**Calculated minimum direct gaps of crystals that contain selenium**

This table lists the minimum direct gaps of 8 crystals that contain selenium, calculated with PBE in CP2K. The crystal structures were relaxed with PBE+D3(BJ) before these calculations. The mean atomic mass column comes straight from the chemical formula, not from the calculations.

| crystal | structure | minimum direct gap (eV) | mean atomic mass (u) |
|---|---|---|---|
| Zr3HfSe6S2 | Pm | 0.3 | 82.51 |
| HfPt2Se6 | C2/m | 0.7 | 115.83 |
| MoTeSe | R3m | 1.3 | 100.84 |
| WSe3 | P4/ncc | 0.4 | 105.19 |
| WMo3Se8 | Pmm2 | 1.1 | 91.95 |
| W4Te3Se5 | Cm | 0.9 | 126.08 |
| HfSnSe4 | P-3m1 | 1.0 | 102.18 |
| WSe2 | P6_3/mmc | 1.6 | 113.93 |

In this table, the mean atomic mass and the minimum direct gap don't seem to be related in any clear way. For the 3 crystals that contain hafnium, the mean minimum direct gap comes to 0.7 eV. The remaining crystals average 1.1 eV.